For 13 crystals of space group Pm, we calculated the volume per atom, Debye temperature and formation energy using PET-OMat-S as implemented in UPET, and the results are collected here.

```
crystal       volume per atom (Å³)  elastic Debye temperature (K)  formation energy (eV/atom)
CaY2TeSe3                    30.43                          246.2                      -1.816
ZrTi3Si4                     15.70                          581.6                      -0.791
Zr2HfWSi4                    16.59                          446.3                      -0.639
CoPtSi2                      13.52                          413.1                      -0.610
TiPdPt2Si4                   15.36                          318.2                      -0.568
ZnCd2HgSe2S2                 26.58                          201.4                      -0.508
Pb8Te3SeS4                   30.50                          157.4                      -0.483
ScIn3N4                      15.72                          396.6                      -0.394
CoNi2PtGe4                   14.37                          317.5                      -0.322
HfVW2Si4                     14.77                          407.2                      -0.258
AlGa2AuP4                    21.10                          287.6                      -0.255
MnNiB2P2                     10.69                          615.5                      -0.044
CoRh                         12.70                          449.6                       0.067
```

Crystals with a larger volume per atom tend to have a lower Debye temperature. Zr2HfWSi4 and CoNi2PtGe4 go against this trend: Zr2HfWSi4 has the larger volume per atom of the two (16.59 Å³ against 14.37 Å³), yet its Debye temperature is higher (446.3 K against 317.5 K). The Debye temperature is highest for MnNiB2P2 (615.5 K) and lowest for Pb8Te3SeS4 (157.4 K).

Whether each of these crystals can actually be made is not settled by such calculations, and some are known only on paper.